The Poisson's ratio and longitudinal speed of sound of 11 crystals of space group P2/m were calculated with PET-OMat-S in UPET and are gathered in the table that follows.

```
crystal       Poisson's ratio  longitudinal speed of sound (km/s)
Sc2AlIn3N6             0.2534                                6.99
FeCoPd2                0.3178                                5.04
TiTaAg2                0.3740                                4.01
Co2NiAuSn4             0.3366                                4.04
VPdTe2S2               0.2361                                3.24
Zr2HfTiN4              0.2634                                7.07
ZrHfTi2N4              0.2612                                7.37
TiVW2                  0.3834                                4.71
PdPtTe2S2              0.2826                                3.20
Fe2CoCu                0.3770                                4.96
CdGeSn4Se3S3           0.3069                                3.88
```

The Poisson's ratio ranges from 0.2361 for VPdTe2S2 to 0.3834 for TiVW2. Plotted against each other, the Poisson's ratio and the longitudinal speed of sound of these crystals scatter without a clear trend. A mean Poisson's ratio of 0.2593 is found for the 3 crystals that contain nitrogen, compared with 0.3268 for all other entries.